Calculated electron affinity, band gap and ionisation energy for films with (110) faces

We calculated the electron affinity, band gap and ionisation energy of 6 films with (110) faces with r2SCAN in VASP. The table gives the values. The crystal structures had been relaxed beforehand with PBEsol.

```
crystal,crystal structure,film,electron affinity (eV),band gap (eV),ionisation energy (eV)
KCl(110),–,"9 Å, K at the surface",0.9,5.222,6.146
NaPN2(110),I-42d,7.0 Å,2.1,3.328,5.434
SiGe(110),zinc blende,"5.9 Å, H-capped",3.1,1.782,4.873
SiC(110),zinc blende,"13.9 Å, H-capped",3.2,2.042,5.288
ScInN2(110),P4/mmm,4.6 Å,3.6,0.304,3.862
Si(110),Ia-3,"7.0 Å, H-capped",3.6,1.244,4.824
```

Ranking the crystals by band gap and by ionisation energy gave the same sequence, with no exceptions. Of the crystals in the table, KCl(110) had the largest band gap, at 5.222 eV, and ScInN2(110) the smallest band gap, at 0.304 eV.